Below you'll find minimum direct gaps for 12 crystals of space group I-4. These are calculated values (r2SCAN, run in GPAW 26.7.0). The atomic positions and cells were relaxed with PBEsol first, and the calculations here were run on those structures. The values for mean atomic mass follow from the formula alone and weren't calculated.

```
crystal     minimum direct gap (eV)  mean atomic mass (u)
AlNO4                           7.3                 17.50
LiZnPS4                         3.4                 33.08
NaLi3H8N4                       3.4                  6.74
Ga2CdS4                         2.8                 54.30
Al2GaInN4                       2.6                 36.82
Li2GePbS4                       2.0                 52.74
Li2GePbSe4                      1.4                 76.20
Cd4HgS5                         1.2                 81.05
Ga4SbAsP2                       1.2                 67.19
MgAg2SnS4                       1.2                 60.87
Cd4HgTe5                        0.9                128.82
Li2GePbTe4                      0.8                100.51
```

Of all the crystals listed, AlNO4 has the largest minimum direct gap and Li2GePbTe4 the smallest minimum direct gap: 7.3 eV and 0.8 eV, respectively. Crystals with a higher mean atomic mass mostly have a smaller minimum direct gap, though not in every case. A case that breaks the pattern is Li2GePbSe4. Its mean atomic mass is higher than that of MgAg2SnS4 (76.20 u vs. 60.87 u), and still its minimum direct gap is larger, 1.4 eV against 1.2 eV for MgAg2SnS4. Going down the group in Li2GePbS4 2.0 eV, Li2GePbSe4 1.4 eV, Li2GePbTe4 0.8 eV, the minimum direct gap falls with each step.